## Films with (11-20) faces: work function and density of states near the Fermi level

This table collects the calculated work function and density of states near the Fermi level of 9 films with (11-20) faces. All values come from PBE calculations carried out in VASP. Each structure had first been relaxed with PBEsol.

```
crystal	crystal structure	film	work function (eV)	DOS within 0.2 eV of the Fermi level (states/eV per atom)
ScAl2P3(11-20)	P-6m2	7.2 Å	4.79	0.29
Co2NiSiGe(11-20)	P3m1	7.6 Å	4.79	1.00
Co3Ge2(11-20)	P-6m2	3.9 Å	4.76	1.23
Co2AsI(11-20)	P-6m2	7.2 Å	4.42	1.21
Al2NiAg(11-20)	R-3m	7.0 Å	4.41	0.61
CdAu(11-20)	WC type	10.6 Å	4.28	0.34
MoC(11-20)	WC type	10.1 Å	4.21	0.44
Ti(11-20)	P6/mmm	4.5 Å	3.91	2.24
Ca2MgAgSi2(11-20)	–	9 Å, Ag at the surface	3.50	0.42
```

- The work function of ScAl2P3(11-20), 4.79 eV, is close to that of Co3Ge2(11-20), 4.76 eV. Their densities of states near the Fermi level, however, are 0.29 states/eV per atom and 1.23 states/eV per atom.
- There is no evident connection here between work function and density of states near the Fermi level.
- The mean work function is 4.66 eV for the 3 crystals that contain cobalt and 4.18 eV for the remainder.